Computed net spin moment per atom and volume per atom of crystals that contain hafnium

Listed below are 6 crystals that contain hafnium. For each, the net spin moment per atom and volume per atom were calculated with PBE+D3(BJ), using the unnamed code.

```
crystal    structure  net moment per atom (μB)  volume per atom (Å³)
HfVS4           C2/m                      0.17                  19.0
ZrHf2VS8       P-3m1                      0.08                  20.4
ZrHf2VTe8      P-3m1                      0.11                  27.2
HfVS4           P2/m                      0.17                  18.8
Hf2V2SeS7       P3m1                      0.17                  19.3
ZrHf2VSe8      P-3m1                      0.09                  22.9
```

As a rule, a larger net spin moment per atom comes with a smaller volume per atom. The trend is clear but not strict. ZrHf2VTe8 and ZrHf2VS8 form an exception. The net spin moment per atom of ZrHf2VTe8 is 0.11 μB, against 0.08 μB for ZrHf2VS8. The volume per atom of ZrHf2VTe8 is 27.2 Å³, which is larger than the 20.4 Å³ of ZrHf2VS8. Among the crystals, 3 contain zirconium. Their mean net spin moment per atom is 0.09 μB, against 0.17 μB for the rest. Consider the series ZrHf2VS8 0.08 μB, ZrHf2VSe8 0.09 μB, ZrHf2VTe8 0.11 μB. One element moves down its group, and the net spin moment per atom rises at every step.